## Maximum atomic spin moment and substitution energy of point defects in crystals that contain nitrogen

Here I have collected maximum atomic spin moment and substitution energy for 14 point defects in crystals that contain nitrogen. All values were calculated with PBEsol, using the unnamed plane-wave code.

```
crystal   crystal structure                      defect  max. spin moment of an atom (μB)  substitution energy (eV)
CN                     Pnnm  Se-doped, cell of 64 atoms                             0.291                     8.881
GaAl3N4                  Pm  Cd-doped, cell of 32 atoms                             0.250                     5.803
YN                 P6_3/mmc  Si-doped, cell of 48 atoms                             0.274                     5.729
AlN             zinc blende  Ni-doped, cell of 54 atoms                             1.568                     5.158
Ag3SeNO3                R3c  Br-doped, cell of 32 atoms                             0.165                     4.183
Li3N                 P6/mmm   C-doped, cell of 32 atoms                             0.400                     3.979
Zn2GaNO2             Cmc2_1  Cd-doped, cell of 36 atoms                             0.252                     3.865
YScInN3                I4mm   C-doped, cell of 30 atoms                             0.287                     3.377
SiGeN2O                P2_1   B-doped, cell of 30 atoms                             0.218                     3.062
Si2N2O               Cmc2_1   V-doped, cell of 40 atoms                             0.741                     2.112
GaN             zinc blende  Mn-doped, cell of 32 atoms                             3.172                     1.989
Mg2InPN4             Pmn2_1  Ge-doped, cell of 64 atoms                             0.099                     0.997
ZnSiN2                I-42d  Li-doped, cell of 32 atoms                             0.109                     0.990
Sr3MnN3              P6_3/m   S-doped, cell of 28 atoms                             1.243                    -0.456
```

In this table I see no clear relation between maximum atomic spin moment and substitution energy. All defects are taken as neutral. Their energies refer to atoms exchanged with the pure elements.